# Crystals of space group Imma and their calculated band gap on the k-point mesh and maximum atomic spin moment

For 12 crystals of space group Imma, the band gap on the k-point mesh and maximum atomic spin moment given below were obtained from r2SCAN calculations performed with VASP. The crystal structures had previously been relaxed with PBE+U. A gap below 0.1 eV counts as zero.

| crystal | gap on the k-point mesh (eV) | max. spin moment of an atom (μB) |
|---|---|---|
| NaMnHg2F7 | 0.5 | 4.64 |
| KMn3F7 | 2.2 | 4.62 |
| MnNiCu2F7 | 0.0 | 4.38 |
| ZrMnAgO4 | 0.9 | 3.76 |
| CsFePtF5 | 0.9 | 3.72 |
| CrAlCdO4 | 2.2 | 2.93 |
| LiMnNiO4 | 0.2 | 2.91 |
| CrNiAg2F7 | 1.4 | 2.90 |
| RbVZnF6 | 0.9 | 1.86 |
| CsVCdF6 | 1.1 | 1.85 |
| ZnNiAg2F7 | 0.2 | 1.81 |
| NaNi3F7 | 1.3 | 1.77 |

Within this set, the maximum atomic spin moment does not vary in any consistent way with the band gap on the k-point mesh. These results do not imply that all of the crystals can be prepared. Calculations of this kind are silent on that question, and some of the structures are hypothetical.